The minimum direct gaps of 8 crystals that contain oxygen were calculated with WC. The program was Quantum ESPRESSO. The results are in the table. All structures were first relaxed. This was done with PBEsol. The mean atomic mass is not a calculated result. It follows from the formula.

<table>
<tr><th>crystal</th><th>mean atomic mass (u)</th><th>minimum direct gap (eV)</th></tr>
<tr><td>Y2ScInO6 (R3)</td><td>43</td><td>3.94</td></tr>
<tr><td>Ta2O5 (Cmmm)</td><td>63</td><td>2.81</td></tr>
<tr><td>Ta3NbO10 (Amm2)</td><td>57</td><td>2.80</td></tr>
<tr><td>HfGeO4 (P-42_1m)</td><td>53</td><td>2.50</td></tr>
<tr><td>LiNbO3 (C2/m)</td><td>30</td><td>3.72</td></tr>
<tr><td>SiO2 (P6_222)</td><td>20</td><td>5.81</td></tr>
<tr><td>Mg2SiGeO6 (Cc)</td><td>25</td><td>3.42</td></tr>
<tr><td>NbBiO4 (Cmmm)</td><td>61</td><td>1.35</td></tr>
</table>

There is a trend. A higher mean atomic mass tends to go with a smaller minimum direct gap. Y2ScInO6 has a higher mean atomic mass than Mg2SiGeO6 (43 u against 25 u). Yet its minimum direct gap is larger: 3.94 eV against 3.42 eV.